Density of states near the Fermi level, degree of spin polarisation near the Fermi level and maximum atomic spin moment of crystals that contain iron: calculated values

For 12 crystals that contain iron, the density of states near the Fermi level, degree of spin polarisation near the Fermi level and maximum atomic spin moment were computed with AM05 in Quantum ESPRESSO, and the results appear in the table.

| crystal | structure | DOS within 0.2 eV of the Fermi level (states/eV per atom) | degree of spin polarisation (%) | max. spin moment of an atom (μB) |
|---|---|---|---|---|
| FePt | R-3m | 0.758 | 50.2 | 2.892 |
| FeCo | CsCl type | 0.689 | 58.9 | 2.724 |
| VFe | CsCl type | 1.400 | 59.4 | 0.870 |
| FeNi2Pt | P-3m1 | 1.111 | 64.9 | 2.691 |
| FeW3 | Fm-3m | 0.630 | 21.6 | 1.956 |
| FeCoNi2 | P-3m1 | 1.024 | 62.8 | 2.410 |
| FePt3 | Cu3Au type | 1.099 | 38.0 | 3.255 |
| AlFe | CsCl type | 1.075 | 69.0 | 0.676 |
| FePd3 | Cu3Au type | 0.870 | 48.4 | 3.340 |
| FeCo3 | Cu3Au type | 1.026 | 64.4 | 2.545 |
| AlFe3C | Pm-3m | 1.150 | 42.2 | 0.517 |
| Fe2CoPd | P4/mmm | 0.968 | 66.4 | 2.758 |

The highest degree of spin polarisation near the Fermi level belonged to AlFe (69.0 %), the lowest to FeW3 (21.6 %). The degrees of spin polarisation near the Fermi level did not follow the densities of states near the Fermi level in any evident way. Among the 4 crystals that contain cobalt, the degree of spin polarisation near the Fermi level averaged 63.1 %, against 49.2 % among the rest.